# Electron affinity, minimum direct gap and ionisation energy for films that contain germanium

Here we collect 9 films that contain germanium. For each one the table gives the electron affinity, minimum direct gap and ionisation energy, calculated with HSE06@PBE using GPAW. Structure relaxation was done beforehand, using r2SCAN.

```
crystal         crystal structure             film  electron affinity (eV)  minimum direct gap (eV)  ionisation energy (eV)
GeSnSe2(110)               Cmc2_1            8.3 Å                    3.63                     1.31                   4.869
Ge2TeSe(010)                   Cm            8.1 Å                    3.92                     1.42                   5.145
Ge2SiN4(010)               P2_1/m            4.5 Å                    5.09                     1.82                   6.821
SiGe2(001)                   C2/c  6.5 Å, H-capped                    3.20                     1.82                   5.020
SiGe4(100)                   C2/m  5.7 Å, H-capped                    2.92                     2.55                   5.390
CsGeBr2Cl(010)                 Cm           16.0 Å                    2.99                     3.05                   6.039
HfGeO4(010)                  Cmmm           13.3 Å                    5.44                     3.22                   8.667
ZrGeO4(010)                  Cmmm            6.7 Å                    5.12                     3.66                   8.784
GeO2(001)                P4_12_12            7.2 Å                    5.23                     4.16                   9.386
```

Crystals with a larger electron affinity tend to have a higher ionisation energy as well, though not in every case. Compare GeSnSe2(110) with SiGe4(100): GeSnSe2(110) has a larger electron affinity (3.63 eV versus 2.92 eV), and still its ionisation energy of 4.869 eV is lower than the 5.390 eV of SiGe4(100). Ge2TeSe(010) is also an exception when compared with CsGeBr2Cl(010). Its electron affinity is larger, 3.92 eV compared with 2.99 eV, while its ionisation energy is lower, 5.145 eV compared with 6.039 eV. Ge2SiN4(010) and ZrGeO4(010) almost match in electron affinity, at 5.09 eV and 5.12 eV, but differ clearly in ionisation energy, at 6.821 eV and 8.784 eV.